The density, maximum zone-centre phonon frequency without LO shift and volume per atom given here for 9 crystals of two elements were obtained by calculation, with PBEsol as the method and GPAW as the code. The mean atomic mass is not a calculated result. It follows directly from the chemical formula.

| crystal | structure | density (g/cm³) | max. phonon at Γ, no LO shift (cm⁻¹) | mean atomic mass (u) | volume per atom (Å³) |
|---|---|---|---|---|---|
| Li3Mg | Fm-3m | 0.9 | 334 | 11 | 20.1 |
| Al2O3 | R3m | 3.7 | 848 | 20 | 9.2 |
| SiGe5 | P-3m1 | 4.8 | 386 | 65 | 22.4 |
| MgTe3 | P-42_1m | 5.2 | 237 | 102 | 32.6 |
| LaBe | CsCl type | 5.5 | 307 | 74 | 22.4 |
| FeO | rock salt | 6.2 | 283 | 36 | 9.7 |
| CuSn2 | fluorite | 7.7 | 133 | 100 | 21.7 |
| AuCl | wurtzite | 8.8 | 309 | 116 | 21.8 |
| AgMo | P4/mmm | 10.8 | 212 | 102 | 15.7 |

Across the table, crystals with a higher maximum zone-centre phonon frequency without LO shift mostly have a lower density, although the link is not strict. One exception is AuCl compared with MgTe3. Although the maximum zone-centre phonon frequency without LO shift of AuCl is higher, at 309 cm⁻¹ against 237 cm⁻¹, its density of 8.8 g/cm³ is higher than the 5.2 g/cm³ of MgTe3.